**Summary of density of states near the Fermi level and maximum atomic spin moment for point defects in crystals that contain nickel**

For 17 point defects in crystals that contain nickel, the density of states near the Fermi level and maximum atomic spin moment were calculated with PBE, using VASP. The results are given in the table below.

| crystal | crystal structure | defect | DOS within 0.4 eV of the Fermi level (states/eV per atom) | max. spin moment of an atom (μB) |
|---|---|---|---|---|
| Mn2Co3Ni3 | P-4m2 | 8.33% Cu | 1.333 | 3.00 |
| Al2CoNi | Imm2 | Co vacancy (site 1 of 3), cell of 23 atoms | 0.494 | 0.61 |
| MnCo4Ni3 | P-4m2 | 16.7% Cu | 1.183 | 3.04 |
| Ni3Pd | P4/mmm | 25% Ag | 1.519 | 0.70 |
| Ni4CuAgSn2 | R-3m | 25% Mn | 0.636 | 3.45 |
| MnNi6Se8 | Fm-3m | Se vacancy (6-fold site), cell of 29 atoms | 0.773 | 2.90 |
| LaNi2P2 | I4/mmm | Co-doped, cell of 25 atoms | 0.524 | 0.37 |
| Ni3Pt | Cu3Au type | Zn-doped, cell of 32 atoms | 1.501 | 0.63 |
| V3Co2NiSi3 | P3m1 | Si vacancy (next to 4 Co), cell of 35 atoms | 0.625 | 0.68 |
| MnNiP | P-62m | P-on-Mn antisite, cell of 27 atoms | 0.658 | 2.38 |
| NiMoSi | half-Heusler | Pd-doped, cell of 24 atoms | 0.945 | 0.00 |
| FeNi6Os | C2/m | Fe-on-Os antisite, cell of 32 atoms | 1.225 | 2.96 |
| Co2Ni2SiGe | Pm | Co-on-Ge antisite (next to 6 Co and 4 Ni), cell of 24 atoms | 0.861 | 1.91 |
| Fe6Co5Ni | Pmmm | 10% Zn | 0.898 | 2.76 |
| MnNiGe | P6_3/mmc | 25% Au | 0.614 | 3.60 |
| BaNiS2 | P4/nmm | 12.5% Al | 0.521 | 0.52 |
| FeNiPt | Cm | Pt-on-Fe antisite (next to 3 Fe, 6 Ni and 3 Pt), cell of 36 atoms | 0.996 | 2.97 |

There is no clear connection between the density of states near the Fermi level and the maximum atomic spin moment of these crystals. Averaged over the 5 crystals that contain manganese, the maximum atomic spin moment is 2.98 μB, compared with 1.46 μB for the rest.